For 12 crystals of three elements, the band gaps were calculated with HSE06@PBE, using GPAW. The values are collected below. Structural relaxation was done first, with LDA, and the calculations here were run on the resulting structures. The mean atomic mass is read off the formula, so it does not depend on the calculations.

\begin{tabular}{lrrr}
\hline
crystal & structure & band gap (eV) & mean atomic mass (u) \\
\hline
KNO3 & R32 & 5.2 & 20 \\
Na2SeO4 & Fddd & 5.7 & 27 \\
Na4Br2O & I4/mmm & 3.8 & 38 \\
ZnCdF4 & Cmmm & 5.4 & 42 \\
Ga4AsP3 & P-4m2 & 2.0 & 56 \\
ZnHgF4 & Cmmm & 3.5 & 57 \\
KMgSb & P4/nmm & 2.0 & 62 \\
ZrHf3O8 & P-4m2 & 6.4 & 63 \\
MgZn2Se3 & Imm2 & 2.9 & 65 \\
GaIn2P3 & P3m1 & 1.5 & 65 \\
ZrHfSe4 & P-4m2 & 1.1 & 98 \\
K2Pb2Se5 & C2/c & 1.5 & 99 \\
\hline
\end{tabular}

No crystal here has a band gap above that of ZrHf3O8, which is 6.4 eV, and none has one below that of ZrHfSe4, which is 1.1 eV. The mean atomic mass and the band gap tend to run against each other. A higher mean atomic mass usually comes with a smaller band gap. One case against the tendency: ZrHf3O8 has a mean atomic mass of 63 u and Na4Br2O one of 38 u, but the band gap of ZrHf3O8 (6.4 eV) is larger than that of Na4Br2O (3.8 eV). Split by whether they contain oxygen, the crystals give mean band gaps of 5.3 eV (the 4 that do) and 2.5 eV (the rest). The mean atomic mass is almost equal for KMgSb (62 u) and ZrHf3O8 (63 u), but the band gap is 2.0 eV for the first and 6.4 eV for the second.